Calculated band gap and density across crystals of space group Pmmm that contain oxygen

We compute the band gap and density of 7 crystals of space group Pmmm that contain oxygen with PBEsol, using Quantum ESPRESSO, and collect the results in the table.

```
crystal     band gap (eV)  density (g/cm³)
TiSiO4              1.252             4.22
ZrSiO4              1.467             4.82
SrCaTiNbO6          0.000             4.96
NbV3O8              0.000             5.06
ZrHfTi2O8           1.944             5.96
HfSiO4              1.921             7.20
HfV2WO8             0.000             7.54
```

The density ranges from 4.22 g/cm³ for TiSiO4 to 7.54 g/cm³ for HfV2WO8. We find no clear link between the band gap and the density in this set. In TiSiO4 4.22 g/cm³, ZrSiO4 4.82 g/cm³, HfSiO4 7.20 g/cm³, each step down the group raises the density.